The following table reports the density of states near the Fermi level and change in volume per atom of 10 point defects in crystals that contain boron. All values were computed at the PBEsol level with the unnamed plane-wave code.

| crystal | crystal structure | defect | DOS within 0.4 eV of the Fermi level (states/eV per atom) | change in volume (%) |
|---|---|---|---|---|
| MoB2 | R-3m | V-doped, cell of 24 atoms | 0.311 | −1.068 |
| YB6 | Pm-3m | Ta-doped, cell of 28 atoms | 0.176 | −0.025 |
| RuB2 | Pmmn | C-doped, cell of 24 atoms | 0.288 | −0.425 |
| UReB4 | Cmmm | Hf-doped, cell of 24 atoms | 0.622 | −1.356 |
| ScB2 | P6/mmm | P-doped, cell of 24 atoms | 0.282 | 2.513 |
| TaB2 | P6/mmm | V-doped, cell of 24 atoms | 0.319 | −1.575 |
| FeCo3B4 | Pm | Ga-doped, cell of 32 atoms | 0.461 | 1.494 |
| TiB2 | P6/mmm | 12.5% Nb | 0.172 | 1.113 |
| Mo3B2 | P4/mbm | Cr-doped, cell of 30 atoms | 0.542 | −1.213 |
| AlB2 | P6/mmm | P-doped, cell of 72 atoms | 0.134 | 2.352 |

- The highest density of states near the Fermi level in the table is that of Hf-doped UReB4, at 0.622 states/eV per atom, whereas P-doped AlB2, at 0.134 states/eV per atom, has the lowest.
- The density of states near the Fermi level tends to be lower where the change in volume per atom is larger, although the trend is not strict.
- Not all crystals follow this pattern. The change in volume per atom is larger for Ga-doped FeCo3B4 (1.494 %) than for C-doped RuB2 (−0.425 %), whereas the density of states near the Fermi level of Ga-doped FeCo3B4 (0.461 states/eV per atom) is higher than that of C-doped RuB2 (0.288 states/eV per atom).
- Another departure concerns P-doped ScB2, whose change in volume per atom of 2.513 % exceeds the 1.113 % of TiB2 with 12.5% Nb, while its density of states near the Fermi level of 0.282 states/eV per atom is higher than the 0.172 states/eV per atom obtained for TiB2 with 12.5% Nb.